## Computed maximum zone-centre phonon frequency without LO shift, volume per atom and minimum optical phonon frequency for crystals of three elements

For 11 crystals of three elements I calculated maximum zone-centre phonon frequency without LO shift, volume per atom and minimum optical phonon frequency with LDA. The runs were done in SIESTA 5.4.2, and the results are in the table. Mean atomic mass is fixed by composition and is listed for reference, not as a result.

```
crystal                    max. phonon at Γ, no LO shift (cm⁻¹)  volume per atom (Å³)  mean atomic mass (u)  min. optical phonon at Γ (cm⁻¹)
TlBiTe2 (R-3m)                                           112.64                33.174                   167                               54
CuAuSn (I4/mmm)                                          209.22                17.401                   126                               55
Nb2CuAg (P4mm)                                           216.01                15.697                    89                              130
Al2RhIr (P4/mmm)                                         439.16                13.000                    87                              126
MgMnTe2 (P3m1)                                           263.26                31.178                    84                               33
GePbC2 (P-6m2)                                           812.30                17.351                    76                             -294
LiInSe2 (P-4m2)                                          393.72                24.870                    70                               57
NaTaO3 (cubic perovskite)                                621.80                11.987                    50                              -49
TiSnS4 (P-3m1)                                           376.97                19.616                    49                               34
TiNiSi2 (P4/mmm)                                         425.81                12.107                    41                               62
MgCdF4 (Cmmm)                                            507.67                12.666                    35                              -39
```

Volume per atom ranges from 11.987 Å³ for NaTaO3 to 33.174 Å³ for TlBiTe2. In most cases, the crystal with the larger volume per atom has the lower maximum zone-centre phonon frequency without LO shift. The tendency breaks for GePbC2 and TiNiSi2. Although the volume per atom of GePbC2 (17.351 Å³) is larger than that of TiNiSi2 (12.107 Å³), the maximum zone-centre phonon frequency without LO shift of GePbC2 (812.30 cm⁻¹) is higher than that of TiNiSi2 (425.81 cm⁻¹). Another case of this kind concerns LiInSe2 and Nb2CuAg. Of the two, LiInSe2 has the larger volume per atom, 24.870 Å³ as opposed to 15.697 Å³, whereas its maximum zone-centre phonon frequency without LO shift is higher: 393.72 cm⁻¹ against 216.01 cm⁻¹ for Nb2CuAg. CuAuSn and GePbC2 have nearly the same volume per atom (17.401 Å³ and 17.351 Å³) but clearly different maximum zone-centre phonon frequency without LO shift (209.22 cm⁻¹ and 812.30 cm⁻¹).

As a rule, LDA volumes are slightly below the measured ones, so the densities are slightly above. A negative phonon frequency here is the usual way of writing an imaginary one. It indicates that the structure is not stable in this form.